# Volume per atom and maximum zone-centre phonon frequency without LO shift for crystals of space group P-3m1

Each row is one of 10 crystals of space group P-3m1. The columns hold volume per atom and maximum zone-centre phonon frequency without LO shift. The values come from SevenNet-0 calculations run in SevenNet 0.13.0.

\begin{tabular}{lrr}
\hline
crystal & volume per atom (Å³) & max. phonon at Γ, no LO shift (cm⁻¹) \\
\hline
Nb4BCO2 & 11.834 & 642 \\
LaSc2BiO6 & 15.138 & 680 \\
Zr2HfS6 & 20.388 & 269 \\
Ca2PbCl6 & 26.885 & 221 \\
Nb2SnO6 & 11.914 & 715 \\
SrCd2As2 & 26.698 & 150 \\
SrCd2P2 & 24.470 & 241 \\
WMoN2 & 10.293 & 716 \\
SrCd2Sb2 & 31.542 & 122 \\
Sc2BN3 & 8.868 & 920 \\
\hline
\end{tabular}

The maximum zone-centre phonon frequency without LO shift ranges from 122 cm⁻¹ for SrCd2Sb2 to 920 cm⁻¹ for Sc2BN3. A larger volume per atom tends to go with a lower maximum zone-centre phonon frequency without LO shift.

LaSc2BiO6 and Nb4BCO2 run against this tendency. The volume per atom of LaSc2BiO6 is larger, at 15.138 Å³ against 11.834 Å³. Yet its maximum zone-centre phonon frequency without LO shift is higher, at 680 cm⁻¹ against 642 cm⁻¹. For the 3 crystals that contain cadmium, the maximum zone-centre phonon frequency without LO shift averages 171 cm⁻¹. For all others it averages 595 cm⁻¹. The series SrCd2P2 241 cm⁻¹, SrCd2As2 150 cm⁻¹, SrCd2Sb2 122 cm⁻¹ replaces one element by the next one down its group. Each step lowers the maximum zone-centre phonon frequency without LO shift.